# Calculated ionisation energy and electron affinity for single layers

Values of ionisation energy and electron affinity for 9 single layers. They were calculated in SIESTA with AM05. The calculations use structures relaxed beforehand with PBEsol.

```
crystal    ionisation energy (eV)  electron affinity (eV)
In2Te5                       4.86                   3.718
In2Se5                       5.36                   4.089
BiSbTe3                      5.00                   4.191
YSbS3                        6.02                   4.203
MnBi2S4                      5.39                   4.514
GaSbS3                       5.79                   4.612
ScSbSe3                      5.55                   4.961
BiSbS3                       6.11                   5.002
ZrHfSe2S2                    5.75                   5.317
```

Ionisation energy and electron affinity tend to rise together. Where the ionisation energy is higher, the electron affinity is mostly larger. Compare YSbS3 with ScSbSe3. YSbS3 has the higher ionisation energy (6.02 eV against 5.55 eV), but its electron affinity is smaller (4.203 eV against 4.961 eV).